## Crystals with the half-Heusler structure: Debye temperature, elastic constant C11, elastic constant C12 and longitudinal speed of sound

This table collects calculated values for 10 crystals with the half-Heusler structure. The properties shown are Debye temperature, elastic constant C11, elastic constant C12 and longitudinal speed of sound, and every value comes from MACE-MPA-0 calculations in MACE 0.3.16.

```
crystal  elastic Debye temperature (K)  C11 (GPa)  C12 (GPa)  longitudinal speed of sound (km/s)
LiInGe                             249      67.58       31.0                                3.80
TiOsTe                             278     248.46      155.7                                4.94
TaNiSi                             390     340.56      179.5                                5.87
ZnAlPd                             176      97.37       83.6                                4.06
LiInSi                             314      84.27       35.4                                4.65
NbCoGe                             421     293.31      144.6                                6.16
TiNiGe                             427     211.46      102.6                                5.89
ErAlAu                             169      94.38       55.1                                3.21
IrMoSi                             361     359.24      224.5                                6.00
LiInSn                             151      39.19       26.3                                2.88
```

In this table, a higher Debye temperature mostly comes with a higher longitudinal speed of sound. We should read this as a tendency, since not every pair of crystals follows it. LiInGe does not follow this pattern. Its Debye temperature of 249 K is higher than the 176 K of ZnAlPd, yet its longitudinal speed of sound, 3.80 km/s, is lower than that of ZnAlPd (4.06 km/s).